Table of lattice parameter c, density, volume per atom and formation energy for crystals of space group Pmmm that contain boron

This table gives the lattice parameter c, density, volume per atom and formation energy of 7 crystals of space group Pmmm that contain boron as calculated with PBEsol in the unnamed plane-wave code.

```
crystal,c (Å),density (g/cm³),volume per atom (Å³),formation energy (eV/atom)
MnCrB4,5.1615,5.658,7.35,-0.341
VMnB4,5.1335,5.492,7.52,-0.541
MnMoB4,5.2501,6.640,8.09,-0.309
TaMnB4,5.1935,9.256,8.35,-0.479
NbMnB4,5.2061,6.321,8.37,-0.502
WMoB8,5.7649,7.225,8.42,-0.187
MgAl3B8,6.0263,3.088,8.59,-0.122
```

The largest lattice parameter c in this set belongs to MgAl3B8 (6.0263 Å) and the smallest to VMnB4 (5.1335 Å). Crystals with a larger volume per atom tend to have a larger lattice parameter c as well. The tendency does not hold for VMnB4 compared with MnCrB4. With 7.52 Å³ its volume per atom is larger than the 7.35 Å³ of MnCrB4, while its lattice parameter c of 5.1335 Å is smaller than 5.1615 Å. For VMnB4 5.1335 Å, NbMnB4 5.2061 Å, TaMnB4 5.1935 Å, with a single element moving down its group, the lattice parameter c follows no monotonic course.